### Films that contain oxygen and their ionisation energy and band gap

Here are 8 films that contain oxygen. The columns show ionisation energy and band gap. These are calculated values. The method is HSE06@PBE, and the program is GPAW. The geometries were not relaxed in this step. They had been relaxed with PBE before.

| crystal | crystal structure | film | ionisation energy (eV) | band gap (eV) |
|---|---|---|---|---|
| Ba2SO(11-20) | P3m1 | 4.6 Å | 4.52 | 3.0 |
| Bi2SO2(101) | I4/mmm | 7.4 Å | 5.56 | 2.8 |
| TaNbO5(010) | P2_1/m | 3.9 Å | 7.99 | 4.7 |
| Ga2O3(001) | C2/m | 11.4 Å | 8.18 | 2.6 |
| AlGaO3(11-20) | R-3 | 7.4 Å | 8.39 | 3.9 |
| ZrHfO4(100) | P2_1 | 15.3 Å | 8.42 | 5.4 |
| HfO2(001) | Pbca | 5.1 Å | 8.47 | 4.8 |
| SiO2(010) | Pna2_1 | 10.7 Å | 9.47 | 5.6 |

The top value of the band gap belongs to SiO2(010): 5.6 eV. The bottom value belongs to Ga2O3(001): 2.6 eV. Compare the ionisation energy with the band gap. Crystals with a higher ionisation energy mostly have a larger band gap too. This is a tendency, not a rule. An exception is Ga2O3(001) compared with Ba2SO(11-20). Its ionisation energy is higher: 8.18 eV versus 4.52 eV. Its band gap is smaller: 2.6 eV versus 3.0 eV. A similar ionisation energy does not mean a similar band gap. AlGaO3(11-20) has 8.39 eV and ZrHfO4(100) has 8.42 eV. Yet their band gap values are 3.9 eV and 5.4 eV.